## The calculated gap between filled and empty levels, maximum shift of a host atom and defect formation energy of a set of point defects in crystals that contain molybdenum

For each of 6 point defects in crystals that contain molybdenum, the table gives the gap between filled and empty levels, maximum shift of a host atom and defect formation energy, computed with r2SCAN+D3(BJ) using the VASP code.

```
crystal    crystal structure                                                defect  gap between filled and empty levels (eV)  max. shift of a host atom (Å)  defect formation energy (eV)
W2Mo2Se7S               P3m1            Se vacancy (site 4 of 7), cell of 35 atoms                                       0.7                           0.10                         3.189
Mo2Se3S                 Imm2   Mo vacancy (next to 2 S and 4 Se), cell of 23 atoms                                       0.0                           0.17                         6.141
WMoTeSe3                P3m1  Mo vacancy (next to 3 Se and 3 Te), cell of 35 atoms                                       0.0                           0.18                         4.150
Mo4Se5S3                P3m1             S vacancy (site 1 of 3), cell of 35 atoms                                       0.1                           0.11                         3.519
WMoSeS3                 P3m1     Se-on-Mo antisite (next to 6 S), cell of 36 atoms                                       0.0                           0.17                         6.292
MoSeS                  P-3m1                      S interstitial, cell of 37 atoms                                       0.4                           1.51                         1.394
```

A higher defect formation energy tends to go with a smaller gap between filled and empty levels in this table. One pair that breaks the pattern is the Se vacancy in W2Mo2Se7S and the S interstitial in MoSeS. Although the Se vacancy in W2Mo2Se7S has a higher defect formation energy (3.189 eV, compared with 1.394 eV for the S interstitial in MoSeS), its gap between filled and empty levels is larger (0.7 eV, compared with 0.4 eV). The defects are taken to be neutral, and the energies count atoms as exchanged with the elements in their pure form.